Below: volume per atom and minimum direct gap for 12 crystals of space group P3m1, as calculated with RPBE in SIESTA 5.4.2. Mean atomic mass was not a result of the runs. It was worked out from each formula.

| crystal | volume per atom (Å³) | minimum direct gap (eV) | mean atomic mass (u) |
|---|---|---|---|
| Na3Li3As2 | 22.2 | 0.60 | 30.0 |
| MgSiN2 | 11.4 | 1.26 | 20.1 |
| Na3Li3P2 | 20.4 | 1.01 | 19.0 |
| Zn2CdHgSe4 | 28.5 | 0.25 | 95.0 |
| Cd3HgSe2S2 | 28.8 | 0.35 | 95.0 |
| Si2Ge | 22.3 | 1.03 | 42.9 |
| MgCd3Se2S2 | 28.1 | 1.22 | 72.9 |
| Ba2SrTi3O9 | 13.6 | 2.79 | 43.3 |
| B2SbP | 15.4 | 1.08 | 43.6 |
| Na3Li3Sb2 | 26.2 | 0.85 | 41.7 |
| BeCdSeS | 22.2 | 1.10 | 58.1 |
| MgCdTe2 | 36.5 | 1.40 | 98.0 |

A larger volume per atom tended to go with a higher mean atomic mass in this table. Na3Li3As2 and Ba2SrTi3O9 were one exception. Although Na3Li3As2 had the larger volume per atom (22.2 Å³, against 13.6 Å³ for Ba2SrTi3O9), its mean atomic mass of 30.0 u was lower than the 43.3 u of Ba2SrTi3O9. The series Na3Li3P2 20.4 Å³, Na3Li3As2 22.2 Å³, Na3Li3Sb2 26.2 Å³ showed the volume per atom rising at each step down the group. For the 5 crystals that contain cadmium, the mean volume per atom came to 28.8 Å³. For the remaining crystals it came to 18.8 Å³. Some of these crystals exist only on paper. Calculations of this kind gave no indication whether all of them can be made.